We begin with a table of 8 point defects in crystals that contain gallium and their maximum shift of a host atom, maximum gap near the Fermi level and defect formation energy. The values come from calculations with PBE, carried out in VASP 6.6.1.

| crystal | crystal structure | defect | max. shift of a host atom (Å) | max. gap near the Fermi level (eV) | defect formation energy (eV) |
|---|---|---|---|---|---|
| Al3Ga2In3N8 | P3m1 | Ga-on-In antisite (site 1 of 3), cell of 48 atoms | 0.2 | 0.5 | -1.58 |
| AlGa4InN6 | P3m1 | In-on-Ga antisite (site 3 of 4), cell of 36 atoms | 0.2 | 0.9 | 1.34 |
| AlGa5P6 | Cm | Cu interstitial, cell of 25 atoms | 0.1 | 0.7 | 1.93 |
| AlGaInN3 | Cm | N vacancy (next to 1 Al, 2 Ga and 1 In), cell of 35 atoms | 0.7 | 1.6 | 2.76 |
| AlGa4P5 | Cm | P interstitial, cell of 31 atoms | 1.1 | 0.7 | 3.20 |
| AlGaIn2O6 | P-6m2 | Ga interstitial, cell of 31 atoms | 1.1 | 0.9 | 4.43 |
| Sc3AlGa2N6 | C2/m | Ga vacancy, cell of 35 atoms | 0.1 | 1.5 | 5.13 |
| GaAlN2 | Cm | Cu interstitial, cell of 37 atoms | 0.2 | 2.3 | 6.25 |

Crystals with a larger maximum gap near the Fermi level tend to have a higher defect formation energy as well. The tendency is not without exceptions. Compare the In-on-Ga antisite in AlGa4InN6 with the P interstitial in AlGa4P5: the maximum gap near the Fermi level of the In-on-Ga antisite in AlGa4InN6, 0.9 eV, is larger than the 0.7 eV of the P interstitial in AlGa4P5, and yet the defect formation energy of the In-on-Ga antisite in AlGa4InN6, 1.34 eV, is lower than that of the P interstitial in AlGa4P5, 3.20 eV. Among the crystals in the table, the Cu interstitial in GaAlN2 has the highest defect formation energy (6.25 eV), and the Ga-on-In antisite in Al3Ga2In3N8 has the lowest defect formation energy (-1.58 eV).

These energies describe neutral defects, where any added or removed atoms are exchanged with the pure elements.